The table below lists the electron affinity and minimum direct gap of 10 films with (010) faces, as calculated with WC in SIESTA. Before these calculations, the structures were relaxed with PBE.

```
crystal          crystal structure                   film  electron affinity (eV)  minimum direct gap (eV)
HfTiO4(010)                 P2_1/m                  7.3 Å                     4.0                    3.494
K2Au2GeSe4(010)               Fddd                 14.0 Å                     3.6                    1.481
YScInN3(010)                     –  7 Å, Y at the surface                     2.7                    1.309
Al2Ga2AsP3(010)                 Cm                  5.9 Å                     4.4                    1.073
Ge2SnTe2S(010)                  Cm                  4.2 Å                     3.8                    1.155
AlGaInP3(010)                   Cm                  8.0 Å                     4.0                    1.542
ZrGeO4(010)                 P2_1/m                  7.4 Å                     3.8                    3.258
K2SiPbTe4(010)                C2/m                  4.2 Å                     2.8                    1.807
AlInCu2O4(010)                C2/m                  7.7 Å                     4.5                    0.291
Ga3AlN4(010)                    Cm                  8.0 Å                     3.9                    1.857
```

The largest electron affinity in the table belongs to AlInCu2O4(010), at 4.5 eV, and the smallest to YScInN3(010), at 2.7 eV. Ordering the crystals by minimum direct gap does not bring any evident order to their electron affinity. The mean electron affinity is 4.2 eV for the 4 crystals that contain aluminium and 3.5 eV for the rest of the table.